## Crystals that contain gallium and their formation energy and mean nearest-neighbour distance

Here we look at 15 crystals that contain gallium. For each one, rSCAN calculations in GPAW 26.7.0 gave the formation energy and mean nearest-neighbour distance shown in the table.

| crystal | structure | formation energy (eV/atom) | mean nearest-neighbour distance (Å) |
|---|---|---|---|
| Nb3Ga | Pm-3n | -0.241 | 2.6526 |
| GaIr | CsCl type | -0.465 | 2.6205 |
| GaP | NiAs type | -0.008 | 2.5682 |
| LaGa6 | Pm-3m | 0.195 | 2.5600 |
| VGa2 | P6_422 | -0.053 | 2.5599 |
| AlGa2Co2 | P-3m1 | -0.243 | 2.4047 |
| Ga2AsP | R3m | -0.481 | 2.3947 |
| Ga3AsP2 | I-4m2 | -0.491 | 2.3921 |
| Ga2SeS | Pmn2_1 | -0.665 | 2.3627 |
| GaBSbP | P3m1 | -0.092 | 2.1575 |
| YGaO3 | R-3c | -2.959 | 2.0205 |
| YGaO3 | P6_3/mmc | -2.993 | 2.0026 |
| LuGaO3 | P6_3/mmc | -2.970 | 1.9993 |
| GaInO3 | P6_3/mmc | -1.965 | 1.9971 |
| GaInCu2O4 | P-3m1 | -1.367 | 1.9097 |

Compare the mean nearest-neighbour distance and formation energy columns: a larger mean nearest-neighbour distance tends to go with a higher formation energy. One pair that goes against it is Nb3Ga (mean nearest-neighbour distance 2.6526 Å, formation energy -0.241 eV/atom) and LaGa6 (mean nearest-neighbour distance 2.5600 Å, formation energy 0.195 eV/atom). Nb3Ga has the larger mean nearest-neighbour distance, yet its formation energy is lower.